Computed maximum gap near the Fermi level and maximum shift of a host atom of selected point defects in crystals that contain sulfur

The table below lists the maximum gap near the Fermi level and maximum shift of a host atom of 12 point defects in crystals that contain sulfur, all calculated with PBE+D3(BJ) in the unnamed plane-wave code.

<table>
<tr><th>crystal</th><th>crystal structure</th><th>defect</th><th>max. gap near the Fermi level (eV)</th><th>max. shift of a host atom (Å)</th></tr>
<tr><td>In6Se5S</td><td>Cm</td><td>In vacancy (site 2 of 6), cell of 35 atoms</td><td>0.810</td><td>1.4</td></tr>
<tr><td>LiH3CS3</td><td>Pna2_1</td><td>H vacancy (site 3 of 3), cell of 63 atoms</td><td>1.709</td><td>1.1</td></tr>
<tr><td>WMoSeS3</td><td>P3m1</td><td>O interstitial, cell of 25 atoms</td><td>0.593</td><td>0.7</td></tr>
<tr><td>Bi4Te3S3</td><td>C2/m</td><td>S-on-Te antisite (3-fold site), cell of 30 atoms</td><td>0.353</td><td>0.1</td></tr>
<tr><td>In3TeSeS</td><td>Cm</td><td>S-on-Se antisite (site 2 of 2), cell of 36 atoms</td><td>0.377</td><td>0.0</td></tr>
<tr><td>InS</td><td>C2/m</td><td>In vacancy, +1% biaxial strain in the (001) plane, cell of 35 atoms</td><td>0.603</td><td>0.6</td></tr>
<tr><td>MoS2</td><td>P6_3/mmc</td><td>O interstitial, cell of 25 atoms</td><td>0.685</td><td>0.7</td></tr>
<tr><td>PtSnSe2S2</td><td>Pm</td><td>Pt vacancy, cell of 23 atoms</td><td>0.393</td><td>0.7</td></tr>
<tr><td>GaInSeS</td><td>P3m1</td><td>Se-on-S antisite (next to 3 In), cell of 32 atoms</td><td>0.515</td><td>0.0</td></tr>
<tr><td>BiSb3Te4S2</td><td>R3m</td><td>Bi-on-Te antisite (site 3 of 4), cell of 30 atoms</td><td>0.409</td><td>0.2</td></tr>
<tr><td>Mo2TeSe2S</td><td>P3m1</td><td>Te-on-Se antisite (site 1 of 2), cell of 24 atoms</td><td>0.457</td><td>0.0</td></tr>
<tr><td>WMoSe2S2</td><td>P-6m2</td><td>S-on-Mo antisite, cell of 24 atoms</td><td>0.244</td><td>0.1</td></tr>
</table>

Broadly speaking, the maximum gap near the Fermi level and the maximum shift of a host atom rise together, though there are some exceptions. The Se-on-S antisite in GaInSeS and the Pt vacancy in PtSnSe2S2 are a case where the tendency fails, since the Se-on-S antisite in GaInSeS has the larger maximum gap near the Fermi level (0.515 eV compared with 0.393 eV) but a maximum shift of a host atom that is smaller (0.0 Å compared with 0.7 Å). Looking at the maximum gap near the Fermi level, the two ends of the range are the H vacancy in LiH3CS3 at 1.709 eV and the S-on-Mo antisite in WMoSe2S2 at 0.244 eV.